# Maximum gap near the Fermi level, distance to the site's neighbours and change in volume per atom across point defects in crystals that contain carbon

For 7 point defects in crystals that contain carbon the maximum gap near the Fermi level, distance to the site's neighbours and change in volume per atom were computed with GFN1-xTB, using tblite 0.8.0, and the results are listed below.

| crystal | crystal structure | defect | max. gap near the Fermi level (eV) | mean distance to neighbours (Å) | change in volume (%) |
|---|---|---|---|---|---|
| C | Ia-3 | Sn-doped, cell of 32 atoms | 2.05 | 1.9380 | 7.4 |
| Si5SnC6 | R3 | 5% Sb | 1.26 | 2.2389 | 1.4 |
| SiC | Cmc2_1 | 6.25% In, +2% biaxial strain in the (11-20) plane | 2.04 | 2.1905 | 1.1 |
| Si4SnC5 | P3m1 | Bi-doped, cell of 40 atoms | 1.34 | 2.2235 | 1.9 |
| Si5PbC6 | P3m1 | Sb-doped, cell of 36 atoms | 0.87 | 2.2596 | 1.6 |
| SiC7 | P-42m | Ge-doped, −1% biaxial strain in the (001) plane, cell of 32 atoms | 4.54 | 1.8248 | 0.3 |
| Si3SnC4 | P3m1 | Sb-doped, −1.5% biaxial strain in the (0001) plane, cell of 32 atoms | 0.73 | 2.1924 | 1.5 |

At the top end of the maximum gap near the Fermi level column sits Ge-doped SiC7 with 4.54 eV. At the bottom end sits Sb-doped Si3SnC4 with 0.73 eV. If you compare maximum gaps near the Fermi level and distances to the site's neighbours, the crystals with the larger maximum gaps near the Fermi level mostly have the smaller distances to the site's neighbours.

An example that does not fit is Si5SnC6 with 5% Sb against Sb-doped Si3SnC4: 1.26 eV against 0.73 eV in maximum gap near the Fermi level, but 2.2389 Å against 2.1924 Å in distance to the site's neighbours, so the distance to the site's neighbours of Si5SnC6 with 5% Sb is larger. Among the crystals, 3 contain tin. Their average maximum gap near the Fermi level is 1.11 eV, against 2.38 eV for the rest of the table.